## Calculated density of states near the Fermi level and Fermi velocity of crystals of space group P3m1 that contain molybdenum

We calculated the density of states near the Fermi level and Fermi velocity of 11 crystals of space group P3m1 that contain molybdenum with WC, using FLEUR, and collect the results in the table below. The geometries underlying these results were relaxed with PBEsol in a preceding step. Unlike the other columns, the mean atomic mass does not result from the calculations and is obtained from the formula alone.

```
crystal,mean atomic mass (u),DOS within 0.2 eV of the Fermi level (states/eV per atom),mean Fermi velocity (×10⁵ m/s)
NbWMo,124.23,0.48,8.1
WMoC,97.27,0.46,6.6
NbCrMo,80.28,0.59,6.4
HfMoN,96.15,0.31,5.8
HfMoSi,100.84,0.53,4.1
NbAlMo,71.95,0.55,4.1
NbRuMo,96.64,1.21,3.8
WMoN2,76.95,0.65,3.7
WMoSi,102.62,0.77,3.3
MnMoAsP,64.20,0.59,3.3
HfMoC,95.48,0.68,2.2
```

The highest density of states near the Fermi level in the table belongs to NbRuMo (1.21 states/eV per atom) and the lowest density of states near the Fermi level to HfMoN (0.31 states/eV per atom). For the majority of entries, a crystal whose Fermi velocity is higher than that of another has a lower density of states near the Fermi level. For NbCrMo and HfMoSi the trend is reversed: NbCrMo has the higher Fermi velocity of the two (6.4 ×10⁵ m/s against 4.1 ×10⁵ m/s), while its density of states near the Fermi level is higher (0.59 states/eV per atom against 0.53 states/eV per atom).